Table of elastic constant C13, volume per atom and density for crystals that contain vanadium

For 14 crystals that contain vanadium, this entry gives elastic constant C13, volume per atom and density as obtained from PET-OMat-S calculations in UPET 0.3.1.

| crystal | C13 (GPa) | volume per atom (Å³) | density (g/cm³) |
|---|---|---|---|
| VN (WC type) | 147.8 | 8.612 | 6.3 |
| Nb3V2N5 (I4/mmm) | 144.5 | 10.265 | 7.3 |
| ZrVN2 (R-3m) | 159.3 | 10.543 | 6.7 |
| VSi4C5 (P3m1) | 78.1 | 10.726 | 3.5 |
| Nb3VWC5 (R3m) | 207.2 | 10.776 | 8.8 |
| TiVMoC2 (R3m) | 139.3 | 11.219 | 6.5 |
| TiVO4 (I-4m2) | 128.5 | 11.607 | 3.9 |
| NaLaVO4 (I4mm) | 102.5 | 13.090 | 5.0 |
| TiVMnRu (P4mm) | 116.7 | 13.281 | 8.0 |
| VCoRuSi6 (P3m1) | 104.7 | 14.363 | 4.9 |
| V3Mn3Sn2 (P-6m2) | 61.2 | 14.534 | 7.9 |
| VAgP2 (R-3m) | 53.6 | 15.456 | 5.9 |
| VAg3 (P4/mmm) | 86.0 | 16.760 | 9.3 |
| VPO4 (I-4) | 9.4 | 17.987 | 2.2 |

Nb3VWC5 shows the highest elastic constant C13 in the table (207.2 GPa), while VPO4 shows the lowest (9.4 GPa). Crystals with a higher elastic constant C13 tend to have a smaller volume per atom. TiVMnRu runs against this tendency: its elastic constant C13 of 116.7 GPa is higher than that of VSi4C5 (78.1 GPa), yet its volume per atom, 13.281 Å³, is larger than the 10.726 Å³ of VSi4C5. The 3 crystals that contain nitrogen have a mean elastic constant C13 of 150.5 GPa. The others average 98.8 GPa.